# Table of volume per atom and density for crystals that contain nitrogen

For 9 crystals that contain nitrogen, the volume per atom and density were calculated with MACE-MPA-0, using MACE, and the results are collected in the table. The column of mean atomic mass comes from the formula, not from the calculations.

\begin{tabular}{lrrr}
\hline
crystal & volume per atom (Å³) & mean atomic mass (u) & density (g/cm³) \\
\hline
BaSi6N8 (Imm2) & 12.281 & 27.86 & 3.8 \\
GaAlN2 (Pmc2\_1) & 11.183 & 31.18 & 4.6 \\
Zr4CN3 (C2/m) & 12.467 & 52.37 & 7.0 \\
HfTi2CN2 (Imm2) & 10.535 & 52.37 & 8.3 \\
Er3AlN (Pm-3m) & 21.099 & 108.55 & 8.5 \\
Hf2Ti2C3N (R-3m) & 11.317 & 62.84 & 9.2 \\
Hf3WMo2N6 (P3) & 11.531 & 82.94 & 11.9 \\
NbAlW3N5 (P3m1) & 9.912 & 74.14 & 12.4 \\
HfTaN2 (P-3m1) & 11.390 & 96.86 & 14.1 \\
\hline
\end{tabular}

Of all crystals in the table, HfTaN2 has the highest density, at 14.1 g/cm³, and BaSi6N8 the lowest, at 3.8 g/cm³. As a rule, where the mean atomic mass is higher, the density is higher too. The mean atomic mass of Er3AlN is higher than that of NbAlW3N5, 108.55 u compared with 74.14 u, and still its density is lower: 8.5 g/cm³ for Er3AlN, 12.4 g/cm³ for NbAlW3N5. Comparing Er3AlN with NbAlW3N5, the mean atomic mass is larger for Er3AlN, but the volume per atom is larger as well, 21.099 Å³ against 9.912 Å³. This is why Er3AlN is the less dense crystal. For the 4 crystals that contain hafnium, the density averages 10.9 g/cm³. The others average 7.3 g/cm³. These results say nothing about whether every crystal listed can be made. Some are known only from calculations.